Calculated minimum optical phonon frequency and elastic constant C12 of crystals that contain nitrogen

For 10 crystals that contain nitrogen, the table gives the minimum optical phonon frequency and elastic constant C12 obtained from r2SCAN calculations in the unnamed code. From the formula alone follows the mean atomic mass, which is therefore not a calculated quantity.

| crystal | mean atomic mass (u) | min. optical phonon at Γ (cm⁻¹) | C12 (GPa) |
|---|---|---|---|
| Al5GaP3N3 (P3m1) | 28.3 | 66.42 | 70.95 |
| Al2PN (P3m1) | 24.7 | 159.07 | 75.29 |
| YScN2 (P4/mmm) | 40.5 | -136.46 | 83.92 |
| Y2InN3 (P-3m1) | 55.8 | 96.42 | 105.51 |
| ZnSiN2 (R3m) | 30.4 | 173.43 | 121.97 |
| TiMoN (R3m) | 52.6 | 193.05 | 129.47 |
| TaNbN (P4/nmm) | 96.0 | 99.13 | 170.72 |
| HfNbV2N4 (P-6m2) | 53.7 | 89.36 | 172.30 |
| TaNb3N4 (P-6m2) | 64.5 | 110.89 | 226.59 |
| Nb3CN2 (I4/mmm) | 53.1 | 127.33 | 265.51 |

The elastic constant C12 ranges from 70.95 GPa for Al5GaP3N3 to 265.51 GPa for Nb3CN2. In general, a higher elastic constant C12 goes with a higher mean atomic mass in this table. The tendency does not hold for Nb3CN2 and TaNbN. Of the two, Nb3CN2 has the higher elastic constant C12 (265.51 GPa against 170.72 GPa), while its mean atomic mass is lower: 53.1 u against 96.0 u. A further case runs counter to this pattern. Of the two, TiMoN has the higher elastic constant C12 (129.47 GPa, against 105.51 GPa for Y2InN3), and still its mean atomic mass is lower, with 52.6 u compared with 55.8 u. On average, the elastic constant C12 is 208.78 GPa for the 4 crystals that contain niobium and 97.85 GPa for the rest.

For reading the table: a negative phonon frequency represents an imaginary one. The presence of such a frequency means the structure is not stable in this form.